The table below lists the Debye temperature and Poisson's ratio of 11 crystals of space group I-4m2, all calculated with PBEsol in VASP 6.6.1.

| crystal | elastic Debye temperature (K) | Poisson's ratio |
|---|---|---|
| AlGa4As4P | 357.74 | 0.25 |
| AlGa2As3 | 345.98 | 0.25 |
| AlGa2P2N | 486.70 | 0.27 |
| Ga5In3Sb8 | 219.11 | 0.28 |
| In2BAs2P | 301.58 | 0.30 |
| Ga2CuSbS2 | 293.70 | 0.31 |
| Y2VPO8 | 519.97 | 0.32 |
| CsAlF4 | 174.25 | 0.33 |
| Mg3Hg2Te5 | 156.81 | 0.35 |
| MgCd4Se5 | 189.67 | 0.36 |
| InAu2Pd | 177.75 | 0.42 |

Sorting the crystals by Poisson's ratio reveals a general tendency for the Debye temperature to be lower where the Poisson's ratio is higher. Comparing Y2VPO8 with AlGa2As3 shows a departure from the tendency: Y2VPO8 has the higher Poisson's ratio (0.32 versus 0.25) but the higher Debye temperature (519.97 K versus 345.98 K). Taking the 5 crystals that contain gallium as one group, their mean Poisson's ratio comes to 0.27, against 0.35 for all other crystals in the table.